## C-axis Drude plasma energy and degree of spin polarisation near the Fermi level of crystals that contain cobalt

Calculations with PBEsol, performed in Quantum ESPRESSO 7.5, provide the c-axis Drude plasma energy and degree of spin polarisation near the Fermi level of the 6 crystals that contain cobalt tabulated below.

| crystal | c-axis Drude plasma energy (eV) | degree of spin polarisation (%) |
|---|---|---|
| CoPd (P4/mmm) | 6.72 | 76 |
| CoAg (R-3m) | 6.56 | 75 |
| CoPd (WC type) | 6.07 | 73 |
| Co3Pd (P4/mmm) | 6.08 | 71 |
| FeCo (WC type) | 5.96 | 19 |
| Al2CoRh (P4/mmm) | 4.26 | 15 |

- Of all crystals listed, CoPd (P4/mmm) shows the highest c-axis Drude plasma energy (6.72 eV). At the other end of the range stands Al2CoRh, with 4.26 eV.
- As a rule, though not without exceptions, a higher degree of spin polarisation near the Fermi level is accompanied by a higher c-axis Drude plasma energy.
- Against this tendency, CoPd (WC type) has a higher degree of spin polarisation near the Fermi level than Co3Pd (73 % and 71 %) but a lower c-axis Drude plasma energy (6.07 eV and 6.08 eV).